**Energy above the bulk and layer spacing calculated for sheets that contain chlorine**

The energy above the bulk and layer spacing of 7 sheets that contain chlorine, calculated at the SevenNet-0+D3(BJ) level with SevenNet, are listed in the table.

| crystal | form | energy above the bulk (J/m²) | layer spacing (Å) |
|---|---|---|---|
| NbSbN2Cl2 | 2 layers | 0.33 | 9.5670 |
| LuTlAsCl | 4 layers | 0.30 | 7.8952 |
| Cd2PCl | 2 layers | 0.25 | 7.0874 |
| BiTeCl | 4 layers | 0.26 | 6.3320 |
| CdCl2 | 4 layers | 0.19 | 5.9282 |
| MgZnCl4 | 2 layers | 0.18 | 5.9235 |
| CuCl2 | 4 layers | 0.21 | 5.6956 |

The energies above the bulk range from 0.18 J/m² for MgZnCl4 to 0.33 J/m² for NbSbN2Cl2. In most cases, the layer spacing is larger where the energy above the bulk is higher. An exception is provided by BiTeCl and Cd2PCl: BiTeCl has the higher energy above the bulk (0.26 J/m² against 0.25 J/m²), yet its layer spacing is smaller (6.3320 Å against 7.0874 Å).